We calculated the band gap and effective hole mass of 6 crystals that contain scandium with optB88-vdW, using VASP 6.6.1, and the results are listed below. All structures used here were first relaxed with PBE. We list the mean atomic mass for reference. It is obtained from the formula alone.

```
crystal           mean atomic mass (u)  band gap (eV)  hole mass (mₑ)
Y2Sc2AlInN6 (C2)                  41.1            1.2            0.53
ScInN2 (R-3m)                     46.9            1.9            0.43
Sc2Al3BN6 (P3m1)                  22.1            2.3            1.39
Sc2AlGaN4 (Pm)                    30.3            2.7            1.68
ScAl2GaN4 (Pm)                    28.1            2.9            2.98
Sc2AsPO8 (I-4m2)                  27.0            3.8            3.38
```

The largest effective hole mass in the table belongs to Sc2AsPO8 (3.38 mₑ). The smallest effective hole mass belongs to ScInN2 (0.43 mₑ). On the whole, a larger effective hole mass goes with a larger band gap in this table. Expect some exceptions. Not every pair follows this. For Y2Sc2AlInN6 the effective hole mass is 0.53 mₑ and the band gap is 1.2 eV. For ScInN2 they are 0.43 mₑ and 1.9 eV. So the larger effective hole mass here comes with the smaller band gap.